Summary: density of states near the Fermi level, volume per atom and density of crystals that contain sulfur

The table lists the density of states near the Fermi level, volume per atom and density of 9 crystals that contain sulfur, which I calculated with PBEsol in VASP.

\begin{tabular}{lrrr}
\hline
crystal & DOS within 0.2 eV of the Fermi level (states/eV per atom) & volume per atom (Å³) & density (g/cm³) \\
\hline
In2S (Pn-3m) & 1.0 & 41.5 & 3.5 \\
ScCu2PS2 (I4/mmm) & 0.7 & 17.8 & 4.2 \\
V2SiAs2S2 (P-6m2) & 0.6 & 17.3 & 4.7 \\
Cd2Cu3Se2S3 (R3m) & 0.6 & 21.0 & 5.3 \\
TaSO (Pmn2\_1) & 0.5 & 15.3 & 8.3 \\
Hg2SeS (P4/mmm) & 0.5 & 21.7 & 9.8 \\
W2S3O3 (Cmmm) & 0.3 & 18.7 & 5.7 \\
AuBiS2 (P3m1) & 0.3 & 26.0 & 7.5 \\
NiPtS2 (Pmmm) & 0.2 & 16.7 & 7.9 \\
\hline
\end{tabular}

Of all entries, In2S shows the highest density of states near the Fermi level, at 1.0 states/eV per atom, while the lowest density of states near the Fermi level belongs to NiPtS2, at 0.2 states/eV per atom. In general, where the density is higher, the density of states near the Fermi level tends to be lower. One exception is TaSO: its density is higher than that of W2S3O3 (8.3 g/cm³ against 5.7 g/cm³), yet its density of states near the Fermi level is higher (0.5 states/eV per atom against 0.3 states/eV per atom). I also see the tendency broken for Hg2SeS against AuBiS2. With 9.8 g/cm³, Hg2SeS has a higher density than AuBiS2 (7.5 g/cm³), while its density of states near the Fermi level (0.5 states/eV per atom) is higher than that of AuBiS2 (0.3 states/eV per atom). Some of these crystals exist only on paper, and calculations like these do not tell whether all of them can be made.